# Table of minimum direct gap, electron affinity and ionisation energy for films that contain zirconium

For 7 films that contain zirconium I computed minimum direct gap, electron affinity and ionisation energy at the HSE06 level in the unnamed code. The table gives the values. Before these calculations, I had relaxed the crystal structures with PBEsol.

```
crystal	crystal structure	film	minimum direct gap (eV)	electron affinity (eV)	ionisation energy (eV)
Zr2Ge4SO11(10-11)	–	12 Å, S at the surface	3.901	3.4	7.221
Zr2AuIrSn2(11-20)	R3m	9.0 Å	0.156	4.1	4.242
Zr2Ge4SeO11(10-11)	–	12 Å, Se at the surface	3.563	3.3	6.818
ZrTiO4(001)	P2/c	12.7 Å	3.841	3.2	7.061
Sr2ZrHfO6(100)	I4/m	5.7 Å	5.142	1.3	6.217
ZrGe2O6(10-11)	–	12 Å, O at the surface	5.039	3.3	8.259
ZrInAgTe3(010)	P2_1/m	8.2 Å	1.230	4.1	5.253
```

On the whole, a larger electron affinity goes with a smaller minimum direct gap in this table. This does not hold for Zr2Ge4SO11(10-11) and Zr2Ge4SeO11(10-11). Although Zr2Ge4SO11(10-11) has the larger electron affinity (3.4 eV against 3.3 eV), its minimum direct gap of 3.901 eV is larger than that of Zr2Ge4SeO11(10-11), 3.563 eV. The mean minimum direct gap is 4.168 eV for the 3 crystals that contain germanium and 2.592 eV for those that do not. I find the largest minimum direct gap for Sr2ZrHfO6(100) (5.142 eV) and the smallest for Zr2AuIrSn2(11-20) (0.156 eV).